**Table of density of states near the Fermi level and formation energy for crystals that contain tantalum**

The table below lists the density of states near the Fermi level and formation energy of 12 crystals that contain tantalum, calculated with optB86b-vdW in VASP 6.6.1.

| crystal | structure | DOS within 0.2 eV of the Fermi level (states/eV per atom) | formation energy (eV/atom) |
|---|---|---|---|
| Ta2NbN3 | Amm2 | 0.05 | -1.3454 |
| HfTaSi4 | F222 | 0.23 | -0.4828 |
| Hf2TaC3 | P-3m1 | 0.23 | -0.9827 |
| TiTaSi4 | F222 | 0.26 | -0.5132 |
| TaVN2 | P-6m2 | 0.31 | -1.2360 |
| Ta2VSi6 | Fmmm | 0.34 | -0.3647 |
| Ta3W5 | Im-3m | 0.49 | -0.1020 |
| Ta2S5 | Cmmm | 0.53 | -0.7512 |
| Ta2Cu3Ag | P3m1 | 0.64 | 0.2330 |
| Ta2CoRu | P4/mmm | 1.17 | -0.1972 |
| LiTa3 | Pm-3n | 1.20 | 0.4462 |
| Ta3Au | Pm-3n | 1.47 | -0.0458 |

Taken as a whole, the table shows a tendency for the formation energy to be higher in crystals whose density of states near the Fermi level is higher. For TaVN2 (density of states near the Fermi level 0.31 states/eV per atom, formation energy -1.2360 eV/atom) and HfTaSi4 (density of states near the Fermi level 0.23 states/eV per atom, formation energy -0.4828 eV/atom), the tendency fails: the higher density of states near the Fermi level belongs to TaVN2, yet its formation energy is lower. Among the 3 crystals that contain silicon, the density of states near the Fermi level averages 0.28 states/eV per atom, while the others average 0.68 states/eV per atom. The density of states near the Fermi level is highest for Ta3Au and lowest for Ta2NbN3, with values of 1.47 states/eV per atom and 0.05 states/eV per atom.